# Table of formation energy and Young's modulus for crystals of space group C2/m

The formation energy and Young's modulus given here for 11 crystals of space group C2/m are calculated values (PET-OMat-S, UPET 0.3.1). The column of mean atomic masses follows from the formulas and requires no calculation of the crystals.

| crystal | formation energy (eV/atom) | Young's modulus (GPa) | mean atomic mass (u) |
|---|---|---|---|
| Al2NiAg | -0.1987 | 94 | 55.1 |
| MnSb4 | 0.0585 | 72 | 108.4 |
| Ni4WMo | -0.0878 | 265 | 85.8 |
| CrMo3N2 | -0.2684 | 309 | 61.3 |
| ZrVC2 | -0.5621 | 358 | 41.5 |
| SiGe | 0.0160 | 127 | 50.4 |
| Ti4CoIr7 | -0.4109 | 270 | 133.0 |
| Sc4Al3InN8 | -1.3368 | 326 | 30.5 |
| CoNi6 | -0.0034 | 250 | 58.7 |
| Si3Ge2SnN8 | -0.3140 | 437 | 32.9 |
| TaCo5 | -0.0688 | 232 | 79.3 |

Among the listed crystals, the Young's modulus is highest for Si3Ge2SnN8 (437 GPa) and lowest for MnSb4 (72 GPa). The formation energy tends to decrease as the Young's modulus increases: crystals whose Young's modulus is higher mostly have a lower formation energy. CoNi6 and Al2NiAg do not follow this trend. CoNi6 has the higher Young's modulus (250 GPa against 94 GPa), but its formation energy is higher (-0.0034 eV/atom against -0.1987 eV/atom). Grouping the table by whether the crystals contain nitrogen gives a mean Young's modulus of 357 GPa for those 3 crystals and 208 GPa for the others.